Below are calculated values for 11 crystals that contain lanthanum. The table gives the volume per atom and formation energy, computed with PBEsol in VASP 6.6.1. The mean atomic mass comes from the formula, not from the calculations.

```
crystal       structure  mean atomic mass (u)  volume per atom (Å³)  formation energy (eV/atom)
LaTaO4             C2/m                    64                 16.51                      −3.219
CaLa2NbO6        P2_1/c                    51                 13.83                      −3.203
La2MnSnO6          C2/m                    55                 13.27                      −2.589
La2CuS4          I4/mmm                    67                 20.96                      −1.612
LaPdSn     half-Heusler                   121                 25.91                      −0.809
LaMn2Si2         I4/mmm                    61                 16.47                      −0.572
CaLaIn2          I4/mmm                   102                 28.44                      −0.536
LiLa5Si4           Amm2                    81                 26.51                      −0.535
KLaH2             P-3m1                    45                 19.44                      −0.219
NaLaCu10         P6/mmm                    66                 14.61                      −0.013
LaCe7             Fm-3m                   140                 24.61                       0.044
```

The volume per atom is largest for CaLaIn2 (28.44 Å³) and smallest for La2MnSnO6 (13.27 Å³). In general, a larger volume per atom goes with a higher mean atomic mass. KLaH2 and NaLaCu10 break the tendency. With 19.44 Å³, KLaH2 has a larger volume per atom than NaLaCu10, which has 14.61 Å³. Yet the mean atomic mass of KLaH2, 45 u, is lower than that of NaLaCu10, 66 u. The 3 crystals that contain oxygen have a mean volume per atom of 14.54 Å³. The others have a mean of 22.12 Å³.